## Results for crystals of space group F-43m: elastic constant C44 and elastic constant C11

I computed the elastic constant C44 and elastic constant C11 for 18 crystals of space group F-43m with PET-OMat-S, using UPET 0.3.1, and collect the results in the following table.

| crystal | C44 (GPa) | C11 (GPa) |
|---|---|---|
| LiMgAuSn | 32.7 | 55.21 |
| HfSiO4 | 28.4 | 127.03 |
| FeCoPt2 | 51.8 | 114.61 |
| ZnBe4Ag | 86.8 | 245.02 |
| YZrPt4 | 48.8 | 254.24 |
| MnNiRhGe | 69.5 | 125.55 |
| CoNiCuRu | 108.7 | 132.14 |
| Ni2CuSn | 83.3 | 138.34 |
| ScHfFe4 | 77.5 | 188.52 |
| LiAlCuAu | 65.4 | 95.20 |
| Mg2AuGe | 14.2 | 42.14 |
| MnNiPdGe | 47.3 | 121.76 |
| BaInCuH6 | 29.3 | 78.55 |
| Sc4MnZnSe8 | 27.6 | 82.92 |
| CdAu2Sn | 1.7 | 61.78 |
| ZrAg5 | 46.4 | 136.07 |
| ScHfNi4 | 79.4 | 229.44 |
| GaCu2Ag | 54.1 | 105.39 |

Among these crystals, the elastic constant C11 of YZrPt4 is highest, at 254.24 GPa, while that of Mg2AuGe is lowest, at 42.14 GPa. Crystals with a higher elastic constant C11 mostly have a higher elastic constant C44 as well. The tendency does not hold for YZrPt4 and CoNiCuRu: although the elastic constant C11 of YZrPt4 (254.24 GPa) is higher than that of CoNiCuRu (132.14 GPa), the elastic constant C44 of YZrPt4 (48.8 GPa) is lower than that of CoNiCuRu (108.7 GPa). The mean elastic constant C11 is 63.58 GPa among the 4 crystals that contain gold and 148.54 GPa among the others.

Some of these crystals exist only on paper, and calculations like mine do not show which of them can be made.